For 18 crystals that contain chlorine, the table lists the band gap, formation energy, mean nearest-neighbour distance and effective electron mass as computed with r2SCAN+D3(BJ). I ran all calculations in VASP.

| crystal | structure | band gap (eV) | formation energy (eV/atom) | mean nearest-neighbour distance (Å) | electron mass (mₑ) |
|---|---|---|---|---|---|
| PCl2 | P-1 | 2.608 | −0.71 | 2.06 | 1.234 |
| AuBiCl4 | Cmmm | 1.185 | −0.74 | 2.67 | 0.451 |
| GaTeCl | Pnnm | 2.559 | −0.87 | 2.33 | 0.476 |
| BiClO | P4/nmm | 3.010 | −1.49 | 2.56 | 0.361 |
| Mg2PCl | R3m | 0.632 | −1.01 | 2.44 | 0.252 |
| Hg3Bi2S2Cl8 | C2/m | 3.396 | −0.92 | 2.59 | 1.428 |
| HfSnCl8 | P-1 | 3.006 | −1.65 | 2.38 | 1.971 |
| BiSCl | Pnma | 2.163 | −0.84 | 2.71 | 0.664 |
| NbCl5 | I4/m | 1.963 | −1.44 | 2.34 | 1.333 |
| MnH4S2Cl2 | C2/m | 2.541 | −0.66 | 1.71 | 1.239 |
| HfSnCl8 | P2 | 2.942 | −1.65 | 2.38 | 2.780 |
| Bi2S2ICl | Pmn2_1 | 2.131 | −0.74 | 2.75 | 0.430 |
| Na2La2BiCl5 | I4/mmm | 0.303 | −1.97 | 2.89 | 0.187 |
| CdCl2 | R-3m | 4.114 | −1.38 | 2.64 | 0.380 |
| ZnCd2Cl6 | P-3m1 | 4.305 | −1.36 | 2.58 | 0.381 |
| BiTeCl | P6_3mc | 1.515 | −0.70 | 2.99 | 0.216 |
| HgCl | I4/mmm | 2.675 | −0.71 | 2.46 | 0.595 |
| CuBiCl2O | Cmcm | 0.361 | −0.91 | 2.33 | 0.429 |

I find no clear relation between the band gap and the formation energy in this set. MnH4S2Cl2 shows the highest formation energy in the table, −0.66 eV/atom, while Na2La2BiCl5 shows the lowest, −1.97 eV/atom.